Transverse speed of sound, Poisson's ratio, Young's modulus and density across a set of crystals of space group Imm2

I ran SevenNet-0 calculations in SevenNet for 11 crystals of space group Imm2, and the table gives the resulting transverse speed of sound, Poisson's ratio, Young's modulus and density.

```json
[
  {"crystal": "HfTi2CN2", "transverse speed of sound (km/s)": 4.1, "Poisson's ratio": 0.28, "Young's modulus (GPa)": 348.86, "density (g/cm³)": 8.208},
  {"crystal": "TaNb5N6", "transverse speed of sound (km/s)": 4.1, "Poisson's ratio": 0.30, "Young's modulus (GPa)": 395.17, "density (g/cm³)": 9.120},
  {"crystal": "Ga5As4P", "transverse speed of sound (km/s)": 2.4, "Poisson's ratio": 0.30, "Young's modulus (GPa)": 73.31, "density (g/cm³)": 4.881},
  {"crystal": "AlIn2SbAs2", "transverse speed of sound (km/s)": 1.9, "Poisson's ratio": 0.33, "Young's modulus (GPa)": 46.43, "density (g/cm³)": 4.933},
  {"crystal": "MnCoSn2", "transverse speed of sound (km/s)": 2.1, "Poisson's ratio": 0.33, "Young's modulus (GPa)": 97.03, "density (g/cm³)": 8.016},
  {"crystal": "VWN2", "transverse speed of sound (km/s)": 3.2, "Poisson's ratio": 0.34, "Young's modulus (GPa)": 304.98, "density (g/cm³)": 11.382},
  {"crystal": "HfTiCrN3", "transverse speed of sound (km/s)": 3.1, "Poisson's ratio": 0.35, "Young's modulus (GPa)": 228.56, "density (g/cm³)": 8.687},
  {"crystal": "ZrHfW2Mo2", "transverse speed of sound (km/s)": 1.8, "Poisson's ratio": 0.40, "Young's modulus (GPa)": 117.37, "density (g/cm³)": 12.405},
  {"crystal": "NaLi2Lu3Rh3Sb3", "transverse speed of sound (km/s)": 1.4, "Poisson's ratio": 0.42, "Young's modulus (GPa)": 51.37, "density (g/cm³)": 9.303},
  {"crystal": "YNbO4", "transverse speed of sound (km/s)": 2.3, "Poisson's ratio": 0.42, "Young's modulus (GPa)": 44.38, "density (g/cm³)": 2.988},
  {"crystal": "HfAu7Pt", "transverse speed of sound (km/s)": 0.8, "Poisson's ratio": 0.46, "Young's modulus (GPa)": 34.58, "density (g/cm³)": 17.917}
]
```

The transverse speed of sound and the Poisson's ratio tended to move in opposite directions: where the transverse speed of sound was higher, the Poisson's ratio was mostly lower. One exception was HfTiCrN3: its transverse speed of sound was higher than that of AlIn2SbAs2 (3.1 km/s against 1.9 km/s), yet its Poisson's ratio was higher (0.35 against 0.33).

I found a further exception in VWN2 compared with Ga5As4P. The transverse speed of sound of VWN2 was higher (3.2 km/s vs. 2.4 km/s), but the Poisson's ratio of VWN2 was higher (0.34 vs. 0.30). The lowest Poisson's ratio belonged to HfTi2CN2 (0.28) and the highest Poisson's ratio to HfAu7Pt (0.46).